**Point defects in crystals that contain cobalt compared by maximum shift of a host atom and maximum atomic spin moment**

Here 11 point defects in crystals that contain cobalt appear with their maximum shift of a host atom and maximum atomic spin moment, each computed with PBEsol using Quantum ESPRESSO 7.5.

```
crystal    crystal structure                                                defect  max. shift of a host atom (Å)  max. spin moment of an atom (μB)
NaCoO2                  R-3m                          Co vacancy, cell of 27 atoms                           0.23                              0.35
TiCoAs          half-Heusler                          Ti vacancy, cell of 23 atoms                           0.04                              0.54
CoPtO2                  R-3m                   Co-on-Pt antisite, cell of 28 atoms                           0.09                              0.87
AlCo                    R-3m                          Al vacancy, cell of 31 atoms                           0.13                              0.96
TaCoW2                 F-43m                          Ta vacancy, cell of 31 atoms                           0.09                              1.25
NbCo3             Cu3Au type                   Co-on-Nb antisite, cell of 32 atoms                           0.07                              1.99
V2CoO6                  C2/m                    Co-on-V antisite, cell of 27 atoms                           0.19                              2.35
Mn2Co21B6              Fm-3m                     Mn interstitial, cell of 30 atoms                           0.10                              2.40
Co2GeO4               spinel                   Co-on-Ge antisite, cell of 28 atoms                           0.10                              2.50
AlFe3Co2              P4/mmm            Fe vacancy (8-fold site), cell of 23 atoms                           0.07                              2.72
Fe3Co2Ni              P4/mmm  Fe vacancy (next to 8 Co and 6 Fe), cell of 23 atoms                           0.07                              2.75
```

The maximum atomic spin moment and the maximum shift of a host atom show no clear relation in this table.